## Lattice parameter c, formation energy and band gap computed for crystals of space group Pnnm

The unnamed code was used to calculate lattice parameter c, formation energy and band gap at the PBE level for 10 crystals of space group Pnnm, and the table reports the values obtained.

| crystal | c (Å) | formation energy (eV/atom) | band gap (eV) |
|---|---|---|---|
| CrSb2 | 3.4579 | 0.104 | 0.00 |
| Ge2Sn | 3.1384 | 0.280 | 0.00 |
| Al2Sn | 2.9894 | 0.314 | 0.00 |
| SiGe2 | 2.9469 | 0.297 | 0.00 |
| PtGe2 | 2.9928 | −0.341 | 0.00 |
| RuS2 | 3.5979 | −0.542 | 0.69 |
| La4Te3N2 | 4.2162 | −1.562 | 0.72 |
| La4Se3N2 | 4.1272 | −1.835 | 1.14 |
| La4S3N2 | 4.0817 | −1.932 | 1.18 |
| La4N2O3 | 3.7032 | −2.384 | 1.75 |

The highest formation energy in the table belongs to Al2Sn (0.314 eV/atom), the lowest to La4N2O3 (−2.384 eV/atom). Formation energy and band gap tend to move in opposite directions in this table. Going down the group in the series La4S3N2 −1.932 eV/atom, La4Se3N2 −1.835 eV/atom, La4Te3N2 −1.562 eV/atom, the formation energy increases monotonically. Averaged over the 4 crystals that contain lanthanum, the formation energy is −1.928 eV/atom. Averaged over the rest, it is 0.019 eV/atom.